# Computed values of electron affinity, surface energy and minimum direct gap, films that contain oxygen

We ran revPBE calculations in SIESTA for 8 films that contain oxygen. The table gives the resulting electron affinity, surface energy and minimum direct gap for each of them.

| crystal | crystal structure | film | electron affinity (eV) | surface energy (J/m²) | minimum direct gap (eV) |
|---|---|---|---|---|---|
| In2O3(0001) | R-3c | 7.4 Å | 5.17 | 0.892 | 1.605 |
| HfGeO4(10-10) | P6_3mc | 5.2 Å | 4.20 | 1.057 | 1.237 |
| Ta2O5(010) | Pmmn | 19.7 Å | 4.12 | 0.565 | 1.908 |
| TiO2(001) | rutile | 7.4 Å | 3.89 | 1.443 | 1.533 |
| Nb2O5(100) | C2/m | 6.5 Å | 3.67 | 0.578 | 2.693 |
| YTaO4(100) | I-4m2 | 6.0 Å | 3.55 | 0.765 | 1.961 |
| NaBiO2(001) | C2/c | 9.6 Å | 2.44 | 0.284 | 1.756 |
| HfO2(100) | P4_2/nmc | 5.4 Å | 1.90 | 1.639 | 2.818 |

The largest electron affinity in the table belongs to In2O3(0001), with 5.17 eV, and the smallest to HfO2(100), with 1.90 eV. The electron affinity and the minimum direct gap tend to move in opposite directions: where the electron affinity is larger, the minimum direct gap is usually smaller. An exception: Nb2O5(100) has an electron affinity of 3.67 eV and NaBiO2(001) one of 2.44 eV, so the electron affinity of Nb2O5(100) is larger. Even so, the minimum direct gap of Nb2O5(100) (2.693 eV) is larger than that of NaBiO2(001) (1.756 eV). Although HfGeO4(10-10) and Ta2O5(010) are close in electron affinity, at 4.20 eV and 4.12 eV, their minimum direct gap is quite different (1.237 eV and 1.908 eV).